## Table of formation energies for crystals that contain indium

For 14 crystals that contain indium, formation energies were computed at the PBEsol level with GPAW 26.7.0, as listed below. Mean atomic mass needs no calculation. The formula fixes it.

| crystal | structure | mean atomic mass (u) | formation energy (eV/atom) |
|---|---|---|---|
| InCuO3 | R3m | 45.27 | -0.993 |
| LiIn | R-3m | 60.88 | -0.198 |
| Al3In2As4P | Imm2 | 64.12 | -0.350 |
| AlIn2As3 | C222 | 80.23 | -0.274 |
| Al3In3Sb4As2 | P3m1 | 88.52 | -0.151 |
| Ba3Zr3In2N2 | P-4m2 | 94.33 | -0.414 |
| InCuPd2 | P3m1 | 97.80 | 0.051 |
| In4Cu3Au | P3m1 | 105.86 | 0.114 |
| In2SbAs | Ima2 | 106.58 | -0.122 |
| In4Ag3Sb | Pm | 113.08 | 0.018 |
| In4CuAg6Au | Cm | 113.92 | -0.066 |
| In7Pd2Sn3 | P3m1 | 114.39 | -0.140 |
| In4BiSb2P | Pmm2 | 117.84 | -0.047 |
| Al2InBi3 | I-4m2 | 132.62 | 0.085 |

As a rule, the entries with higher mean atomic masses also show higher formation energies. In7Pd2Sn3 and InCuPd2 go against this: In7Pd2Sn3 has the higher mean atomic mass (114.39 u against 97.80 u), yet its formation energy is lower, -0.140 eV/atom against 0.051 eV/atom. In4BiSb2P and In4Cu3Au also go against the tendency. The mean atomic mass of In4BiSb2P is higher, 117.84 u compared with 105.86 u, while the formation energy of In4BiSb2P is lower, -0.047 eV/atom compared with 0.114 eV/atom for In4Cu3Au.